Maximum zone-centre phonon frequency without LO shift, Young's modulus and bulk modulus of crystals that contain nickel

The following table collects calculated maximum zone-centre phonon frequency without LO shift, Young's modulus and bulk modulus for 8 crystals that contain nickel. We obtain them with EAM in LAMMPS 22 Jul 2025. Unlike the other columns, the mean atomic mass comes from the formula alone, not from the calculations.

| crystal | max. phonon at Γ, no LO shift (cm⁻¹) | Young's modulus (GPa) | mean atomic mass (u) | bulk modulus (GPa) |
|---|---|---|---|---|
| Fe3Co3Ni4Pd2 (Cm) | 283 | 138.30 | 66.00 | 153.4 |
| Fe2Co2Ni3 (I4mm) | 304 | 162.90 | 57.95 | 158.1 |
| FeCo3Ni (Cm) | 294 | 155.66 | 58.27 | 165.8 |
| Fe3CoNi5Pt3 (Pmmm) | 293 | 147.83 | 92.10 | 176.5 |
| FeCoNi5Pt (P4/mmm) | 308 | 179.65 | 75.42 | 182.5 |
| FeNi2Pt2 (Imm2) | 266 | 132.18 | 112.68 | 188.2 |
| Fe7Ni (Pmmm) | 373 | 203.90 | 56.20 | 191.7 |
| Ni9PdPt2 (Cmmm) | 289 | 186.06 | 85.40 | 199.2 |

Of all entries, Fe7Ni has the highest Young's modulus, at 203.90 GPa, and FeNi2Pt2 the lowest Young's modulus, at 132.18 GPa. Crystals with a higher maximum zone-centre phonon frequency without LO shift mostly have a higher Young's modulus as well.

Fe2Co2Ni3 runs against this tendency: its maximum zone-centre phonon frequency without LO shift is higher than that of Ni9PdPt2 (304 cm⁻¹ against 289 cm⁻¹), yet its Young's modulus is lower (162.90 GPa against 186.06 GPa). With 293 cm⁻¹ and 289 cm⁻¹, Fe3CoNi5Pt3 and Ni9PdPt2 almost match in maximum zone-centre phonon frequency without LO shift, yet they reach a Young's modulus of 147.83 GPa and 186.06 GPa.